### Selected crystals of space group P4/mmm that contain chlorine and their calculated band gap and volume per atom

Calculations with PBE+D3(BJ) in CP2K provided the band gap and volume per atom of the 10 crystals of space group P4/mmm that contain chlorine collected in the following table.

```
crystal    band gap (eV)  volume per atom (Å³)
Rb2ClF             4.672                 31.15
K2ClF              5.104                 26.28
Na2BrCl            4.567                 24.17
Ag2BrCl            0.554                 22.34
NaAgCl2            1.239                 21.54
NaLiCl2            5.678                 19.13
Na6BrClO2          2.086                 18.30
Na2ClF             5.232                 18.13
Cu2ClF             0.000                 14.05
Li2ClF             6.785                 12.58
```

No evident connection between the band gap and the volume per atom can be discerned in these data. The values of the band gap span the interval between 0.000 eV, found for Cu2ClF, and 6.785 eV, found for Li2ClF.